Exercise: comparing volume per atom, minimum optical phonon frequency and maximum zone-centre phonon frequency without LO shift across crystals of space group Fm-3m

We start from a table of 13 crystals of space group Fm-3m. For each one it gives the volume per atom, minimum optical phonon frequency and maximum zone-centre phonon frequency without LO shift, as calculated with r2SCAN in the unnamed plane-wave code.

```
crystal     volume per atom (Å³)  min. optical phonon at Γ (cm⁻¹)  max. phonon at Γ, no LO shift (cm⁻¹)
Sr2HfPbO6                   14.5                          −185.35                                818.24
Ba2TaGaO6                   13.1                           131.95                                789.47
Cs2AlCuI6                   37.4                           −52.02                                200.27
WMo3                        15.7                           174.49                                231.17
Na3Bi                       27.5                            77.82                                160.58
Cs2AlAgCl6                  26.8                            56.42                                307.69
Ba2TaFeO6                   13.4                           125.84                                787.77
Sr6ZrO8                     17.4                            70.01                                571.50
YAl3                        19.8                           158.35                                259.87
Zn6WO8                      10.8                            51.68                                592.32
Ba2TaAlO6                   12.7                           140.56                                781.63
Ba2ZnMoO6                   13.3                           119.78                                779.41
Sr2TaAlO6                   11.8                            47.20                                868.28
```

On the whole, the maximum zone-centre phonon frequency without LO shift decreases as the volume per atom increases. Check Sr2HfPbO6 and Zn6WO8 for yourself. Sr2HfPbO6 has the larger volume per atom (14.5 Å³, against 10.8 Å³ for Zn6WO8), yet its maximum zone-centre phonon frequency without LO shift (818.24 cm⁻¹) is higher than that of Zn6WO8 (592.32 cm⁻¹).

When you meet a negative number among the phonon frequencies in the table, read it as an imaginary frequency. The structure in this form is then not stable. It is worth remembering that calculations like these do not show which of the crystals can be made. Some exist only on paper.